## Calculated minimum direct gap, formation energy, mean nearest-neighbour distance and density of crystals of space group Cm that contain phosphorus

Below are calculated values for 7 crystals of space group Cm that contain phosphorus. The table gives the minimum direct gap, formation energy, mean nearest-neighbour distance and density, computed with PBEsol in VASP. The calculations give no answer on whether all these crystals can be made. Some of them are only hypothetical.

```
crystal     minimum direct gap (eV)  formation energy (eV/atom)  mean nearest-neighbour distance (Å)  density (g/cm³)
Al2InSbP2                     0.999                     -0.2959                                2.441              4.0
Al5InAs5P                     1.435                     -0.4109                                2.436              3.9
Ga4SbAsP2                     0.219                     -0.2602                                2.401              4.9
Al3Ga2AsP4                    1.834                     -0.4724                                2.371              3.3
Al2InBP4                      0.442                     -0.2133                                2.200              3.3
GaB3P4                        0.658                     -0.2584                                2.001              3.5
AlB3P2N2                      0.678                     -0.5078                                1.741              3.1
```

The density and the mean nearest-neighbour distance tend to rise together. A higher density usually comes with a larger mean nearest-neighbour distance. Compare GaB3P4 with Al3Ga2AsP4. The density is 3.5 g/cm³ for GaB3P4 and 3.3 g/cm³ for Al3Ga2AsP4. The mean nearest-neighbour distance is 2.001 Å for GaB3P4 and 2.371 Å for Al3Ga2AsP4, so it is smaller for the crystal with the higher density.